# Crystals that contain cadmium: calculated volume per atom, density and formation energy

Calculations with PET-MAD-S 1.6 in UPET 0.3.1 were carried out for 10 crystals that contain cadmium, and the resulting volume per atom, density and formation energy are collected below. Mean atomic masses were determined from the formulae and are not outputs of the calculations.

| crystal | structure | mean atomic mass (u) | volume per atom (Å³) | density (g/cm³) | formation energy (eV/atom) |
|---|---|---|---|---|---|
| Cd2Hg3Te4Se | Imm2 | 141.6 | 34.18 | 6.88 | -0.365 |
| CdAu2SiS4 | I-42m | 82.8 | 21.86 | 6.29 | -0.388 |
| Cd3PbTe4 | R3m | 131.9 | 37.91 | 5.78 | -0.500 |
| Cd3BiAs2P | P-6m2 | 103.9 | 30.10 | 5.73 | 0.065 |
| CdCu2SnSe4 | I-4 | 84.3 | 24.59 | 5.69 | -0.448 |
| In2CdTe4 | P1 | 121.8 | 36.07 | 5.61 | -0.514 |
| ZnCd3Se4 | Pm | 89.8 | 27.20 | 5.48 | -0.779 |
| ZnCd3Se4 | P3m1 | 89.8 | 27.28 | 5.47 | -0.770 |
| CdZnS2 | P4/mmm | 60.5 | 18.40 | 5.46 | -0.674 |
| Na4Cd2CS2 | P4/mmm | 43.7 | 20.48 | 3.54 | -0.176 |

- A general tendency is seen: as the volume per atom becomes larger, the mean atomic mass mostly becomes higher too.
- An exception is seen for Cd3PbTe4 and Cd2Hg3Te4Se: Cd3PbTe4 has the larger volume per atom of the two (37.91 Å³ against 34.18 Å³), yet its mean atomic mass is lower (131.9 u against 141.6 u).
- The volume per atom is largest for Cd3PbTe4, with 37.91 Å³, and smallest for CdZnS2, with 18.40 Å³.
- Averaged over the 3 crystals that contain tellurium, the volume per atom is 36.05 Å³. For the remaining crystals the average is 24.27 Å³.